This table gives density, band gap and mean nearest-neighbour distance for 11 crystals that contain aluminium. The values are not measured. They were calculated with RPBE+D3, using GPAW. The mean atomic mass follows from the chemical formula alone, so it is not a calculated result.

```
crystal          structure  mean atomic mass (u)  density (g/cm³)  band gap (eV)  mean nearest-neighbour distance (Å)
AlGa2SbAs2N2          P3m1                 58.26              5.4           0.00                                2.110
AlSb           zinc blende                 74.37              4.2           1.33                                2.680
AlGa2BP4                Pm                 37.64              3.4           0.80                                2.189
AlSb              wurtzite                 74.37              4.2           1.06                                2.678
Al2SbAs              P-4m2                 62.66              4.0           0.81                                2.546
AlGa2P3               Imm2                 43.23              3.4           1.79                                2.379
AlAs           zinc blende                 50.95              3.6           1.55                                2.471
Al2Au         antifluorite                 83.64              7.7           0.00                                2.603
AlGa2BAs2N2           P3m1                 44.39              4.9           0.00                                1.946
AlGaPN              Pmc2_1                 35.42              3.8           0.29                                2.060
AlGa2InAs2N2          P3m1                 57.39              5.2           0.00                                2.170
```

When the crystals are compared by density, those with a higher density mostly have a smaller band gap. The tendency does not hold for AlSb (zinc blende) and AlGa2BP4. For AlSb (zinc blende), the density is 4.2 g/cm³ and the band gap is 1.33 eV. For AlGa2BP4, they are 3.4 g/cm³ and 0.80 eV. So AlSb (zinc blende) has the higher density but the larger band gap. If we take the 4 crystals that contain nitrogen, their average band gap is 0.07 eV. The remaining crystals average 1.05 eV.